**Calculated lattice parameter a and density for crystals of space group Amm2 that contain molybdenum**

Listed are 6 crystals of space group Amm2 that contain molybdenum with their lattice parameter a and density, as calculated with EAM in LAMMPS. Mean atomic masses are taken from the formulas, not from the calculations.

```
crystal    mean atomic mass (u)   a (Å)  density (g/cm³)
TaW3Mo2                   154.1  3.1789           15.883
TaWMo                     153.6  3.2012           15.532
WMo                       139.9  4.4742           14.674
Ta2WMo3                   138.9  3.1965           14.097
Ta2Co3Mo3                 103.3  4.4656           11.712
TiTaMo4                   102.1  4.5201           10.454
```

Where the lattice parameter a is larger, the mean atomic mass is mostly lower. Against this tendency, TaWMo has a larger lattice parameter a than Ta2WMo3 (3.2012 Å against 3.1965 Å) and still a higher mean atomic mass (153.6 u against 138.9 u). The largest lattice parameter a is found for TiTaMo4 and the smallest lattice parameter a for TaW3Mo2, at 4.5201 Å and 3.1789 Å.